Elastic constant C12 and maximum atomic spin moment for crystals of three elements

The data set covers 12 crystals of three elements. For each crystal it gives elastic constant C12 and maximum atomic spin moment, calculated with rVV10 using the unnamed code.

```
crystal	structure	C12 (GPa)	max. spin moment of an atom (μB)
Ga2Fe2O5	P-3m1	122.30	3.601
NiH2O2	P-3m1	69.27	1.602
NbVS4	P-6m2	55.16	0.814
NbFeS4	P-6m2	47.50	1.608
CrGa2S4	P-3m1	43.88	3.128
VSbS4	P-6m2	34.93	0.868
VCrTe4	P-3m1	34.79	2.758
MnGa2S4	P-3m1	32.25	4.270
MnGeTe3	R-3	26.68	3.590
TiGaCl6	R3	22.81	0.628
TiCoCl6	R3	16.99	2.466
CoCuSe2	P-4m2	13.85	1.555
```

Sorting by elastic constant C12 gives no clear order in maximum atomic spin moment. The elastic constant C12 ranges from 13.85 GPa for CoCuSe2 to 122.30 GPa for Ga2Fe2O5.